Here are minimum direct gap, mean nearest-neighbour distance and effective hole mass for 8 crystals that contain caesium. The calculations used LDA and were carried out in GPAW 26.7.0.

| crystal | structure | minimum direct gap (eV) | mean nearest-neighbour distance (Å) | hole mass (mₑ) |
|---|---|---|---|---|
| CsKO | half-Heusler | 2.47 | 2.8511 | 2.054 |
| CsLuS2 | R-3m | 2.38 | 2.8370 | 0.461 |
| Cs2TlBiF6 | Fm-3m | 2.29 | 2.4835 | 0.316 |
| CsLiSe | P4/nmm | 2.15 | 2.9126 | 0.891 |
| CsRbMgSe2 | P-4m2 | 1.73 | 2.9602 | 2.115 |
| Cs2InBiF6 | Fm-3m | 1.42 | 2.4783 | 0.247 |
| Cs2PtC2 | P-3m1 | 1.20 | 2.1794 | 0.351 |
| CsBa2PI2 | P-6m2 | 1.17 | 3.3949 | 2.325 |

Crystals with a larger mean nearest-neighbour distance mostly have a larger effective hole mass as well. Cs2TlBiF6 and Cs2PtC2 are one exception to this. The mean nearest-neighbour distance of Cs2TlBiF6 is larger (2.4835 Å against 2.1794 Å). Its effective hole mass is smaller (0.316 mₑ against 0.351 mₑ). The effective hole mass ranges from 0.247 mₑ for Cs2InBiF6 to 2.325 mₑ for CsBa2PI2. CsKO and CsLuS2 are close in mean nearest-neighbour distance (2.8511 Å and 2.8370 Å). They are far apart in effective hole mass (2.054 mₑ and 0.461 mₑ). The data do not establish that all of these crystals can be made. A number of them have only been calculated.